## Densities of crystals that contain oxygen

For 11 crystals that contain oxygen, the densities were obtained from MACE-MPA-0 calculations carried out in MACE, and the results are compiled below. The mean atomic mass is not a calculated result but follows directly from the chemical formula.

```
crystal     structure  density (g/cm³)  mean atomic mass (u)
Ba2LaAu3O7       Pmmm            8.499                    86
HfCd2SnO6        I4/m            7.960                    62
TaAlN2O          Fmmm            7.093                    50
RbLaSn2O6      P4/mmm            6.620                    56
Lu2Y2S3O3          C2            5.543                    67
HfTi2GeO8          P2            5.406                    40
KAuO2            Cmcm            5.302                    67
MgGeO2           Amm2            4.147                    32
MoO3           P4/nmm            4.032                    36
NaScZr2O6        Amm2            3.937                    35
SiGe2SnO8          C2            3.435                    35
```

As a general tendency, crystals whose density is higher also have a higher mean atomic mass. One counterexample is found in TaAlN2O, whose density is higher than that of KAuO2 (7.093 g/cm³ against 5.302 g/cm³) while its mean atomic mass is lower (50 u against 67 u). Although the atoms of KAuO2 are heavier than those of TaAlN2O, a lower density is obtained for KAuO2, because they take up more room (20.990 Å³ against 11.796 Å³ per atom). A mean density of 4.329 g/cm³ is found for the 3 crystals that contain germanium, and of 6.123 g/cm³ for the others.